These are calculated values, not measured ones: minimum optical phonon frequency, maximum zone-centre phonon frequency without LO shift, formation energy and mean nearest-neighbour distance for 12 crystals of two elements, computed with PET-OMat-S using UPET 0.3.1.

<table>
<tr><th>crystal</th><th>structure</th><th>min. optical phonon at Γ (cm⁻¹)</th><th>max. phonon at Γ, no LO shift (cm⁻¹)</th><th>formation energy (eV/atom)</th><th>mean nearest-neighbour distance (Å)</th></tr>
<tr><td>Si7C</td><td>R3m</td><td>91.93</td><td>730</td><td>0.21</td><td>2.1893</td></tr>
<tr><td>Cr4N3</td><td>I4/mmm</td><td>-46.92</td><td>610</td><td>-0.41</td><td>1.9979</td></tr>
<tr><td>Si7Ge3</td><td>I-4m2</td><td>76.97</td><td>492</td><td>0.01</td><td>2.3938</td></tr>
<tr><td>NiSi</td><td>Pmmn</td><td>183.79</td><td>412</td><td>-0.46</td><td>2.3525</td></tr>
<tr><td>Co2P</td><td>antifluorite</td><td>291.68</td><td>401</td><td>-0.59</td><td>2.2321</td></tr>
<tr><td>EuAl4</td><td>I4/mmm</td><td>86.04</td><td>380</td><td>-0.30</td><td>2.7530</td></tr>
<tr><td>LuCo5</td><td>P6/mmm</td><td>69.55</td><td>292</td><td>-0.13</td><td>2.4818</td></tr>
<tr><td>InCo2</td><td>P6_3/mmc</td><td>-96.53</td><td>255</td><td>0.30</td><td>2.5368</td></tr>
<tr><td>InNi3</td><td>Cu3Au type</td><td>130.01</td><td>246</td><td>-0.05</td><td>2.6391</td></tr>
<tr><td>FePd3</td><td>Pmmm</td><td>90.40</td><td>205</td><td>-0.09</td><td>2.7035</td></tr>
<tr><td>ThZn2</td><td>P6/mmm</td><td>101.02</td><td>183</td><td>-0.28</td><td>2.8293</td></tr>
<tr><td>InAg</td><td>P4/mmm</td><td>74.79</td><td>117</td><td>0.00</td><td>3.0726</td></tr>
</table>

Of all entries, InAg has the largest mean nearest-neighbour distance (3.0726 Å), while the mean nearest-neighbour distance of Cr4N3 is smallest (1.9979 Å). The maximum zone-centre phonon frequency without LO shift and the mean nearest-neighbour distance tend to move in opposite directions in this table. An exception to this is Si7Ge3 compared with Co2P. Its maximum zone-centre phonon frequency without LO shift is higher (492 cm⁻¹ against 401 cm⁻¹), and still its mean nearest-neighbour distance (2.3938 Å) is larger than that of Co2P (2.2321 Å). In the phonon table, a negative frequency stands for an imaginary one. Any imaginary mode means the structure is not stable in this form.